# Effective hole mass and minimum direct gap in a set of crystals that contain scandium

Listed here are 11 crystals that contain scandium with their effective hole mass and minimum direct gap, calculated at the LDA level using CP2K. The geometry of each crystal comes from a prior relaxation with PBEsol. The mean atomic mass is fixed by the formula of each crystal and is therefore not a calculated result.

```
crystal    structure  hole mass (mₑ)  mean atomic mass (u)  minimum direct gap (eV)
YScBi2O6          R3            0.69                 64.78                      2.6
Sc2SeSO       P6_3mc            0.42                 43.39                      1.3
Sc2AlInO6      P-6m2            1.26                 32.77                      2.7
Sc2AlN3       Cmc2_1            0.41                 26.49                      0.7
ScAl2GaN4      P-42m            2.63                 28.08                      3.4
ScGaO3          C2/c            2.42                 32.54                      2.8
Sc2AlBiO6      P-6m2            0.74                 42.19                      1.9
YScAl2N4      P4/mmm            0.26                 30.48                      0.3
YScInN3         I4mm            0.38                 48.45                      0.5
ScAlIn2N4       P3m1            0.56                 44.70                      1.0
KScTi2O6        Amm2            1.60                 27.58                      2.9
```

ScAl2GaN4 has the largest minimum direct gap in the table, at 3.4 eV, while YScAl2N4 has the smallest, at 0.3 eV. Where one crystal has a larger minimum direct gap than another, its effective hole mass is in most cases larger too. Compared with Sc2AlBiO6, YScBi2O6 has a larger minimum direct gap, 2.6 eV against 1.9 eV. Its effective hole mass, however, is smaller: 0.69 mₑ for YScBi2O6 and 0.74 mₑ for Sc2AlBiO6. The 6 crystals that contain oxygen have a mean minimum direct gap of 2.4 eV, and the others one of 1.2 eV.